For 12 hafnium vacancies, the defect formation energy and maximum gap near the Fermi level were calculated at the PBE level in GPAW 26.7.0. The results are tabulated below.

```
crystal    crystal structure                                                                 defect  defect formation energy (eV)  max. gap near the Fermi level (eV)
MgHf2ZnO6                 R3                             Hf vacancy (site 2 of 2), cell of 39 atoms                        15.493                               4.261
ZrHf3O8                 Amm2                             Hf vacancy (site 2 of 2), cell of 23 atoms                        16.629                               4.186
Hf3GeO8                P-43m                                           Hf vacancy, cell of 23 atoms                        16.386                               4.037
Hf2SiGeO8                I-4                             Hf vacancy (site 2 of 2), cell of 23 atoms                        16.323                               3.602
Hf2SiSnO8              I-4m2                             Hf vacancy (4-fold site), cell of 23 atoms                        16.823                               2.712
ZrHfPtS6                   –                                    Hf vacancy, sheet, cell of 35 atoms                         8.538                               1.274
HfSeS                      –                                    Hf vacancy, sheet, cell of 35 atoms                         7.644                               0.965
Hf3TeS5                    –                      Hf vacancy (6-fold site), sheet, cell of 26 atoms                         6.011                               0.861
Cs2HfI6                Fm-3m                                           Hf vacancy, cell of 35 atoms                         6.908                               0.644
HfTiS4                    Pc                                           Hf vacancy, cell of 23 atoms                         6.895                               0.633
HfTeSe                     –                                    Hf vacancy, sheet, cell of 35 atoms                         5.024                               0.548
HfSnTe4                  I-4  Hf vacancy, −1.2% biaxial strain in the (001) plane, cell of 29 atoms                         2.091                               0.228
```

A higher defect formation energy mostly went together with a larger maximum gap near the Fermi level. The trend did not hold for the Hf vacancy in Hf2SiSnO8 compared with the Hf vacancy in MgHf2ZnO6. Although the Hf vacancy in Hf2SiSnO8 had the higher defect formation energy (16.823 eV versus 15.493 eV), its maximum gap near the Fermi level (2.712 eV) was smaller than that of the Hf vacancy in MgHf2ZnO6 (4.261 eV). Each defect was neutral, and the pure elements served as the reservoir for exchanged atoms in the energies.